Table: density and formation energy of crystals that contain indium

I've put the density and formation energy of 14 crystals that contain indium into the table below. The figures come from PET-OMAD-S calculations run in UPET.

| crystal | density (g/cm³) | formation energy (eV/atom) |
|---|---|---|
| In4Te3 (R-3m) | 6.85 | -0.26 |
| In3AsP2 (P-3m1) | 6.32 | -0.03 |
| In3B3AsP5 (P3m1) | 4.63 | 0.14 |
| In3Cu3Sn2 (P4mm) | 8.22 | 0.11 |
| GaIn5As6 (P3m1) | 5.53 | -0.20 |
| YSc4Ga2InN8 (C222) | 5.77 | -1.21 |
| AlInAsP (R3m) | 4.27 | -0.33 |
| Ga3InSb4 (Pmm2) | 5.62 | -0.10 |
| GaInBP3 (P3m1) | 4.27 | -0.03 |
| In2CuAsSe2 (I-4m2) | 5.72 | -0.33 |
| In2HgS4 (spinel) | 5.77 | -0.51 |
| Sc2GaInN4 (C2) | 6.16 | -0.99 |
| Al2InAuP4 (Pmm2) | 4.71 | -0.21 |
| AlInHgTe4 (I-4) | 6.18 | -0.30 |

The density does not follow the formation energy in any clear way in this set. The formation energy ranges from -1.21 eV/atom for YSc4Ga2InN8 up to 0.14 eV/atom for In3B3AsP5. Whether all of these crystals can be made is not something calculations like these can settle. Some of them exist only on paper.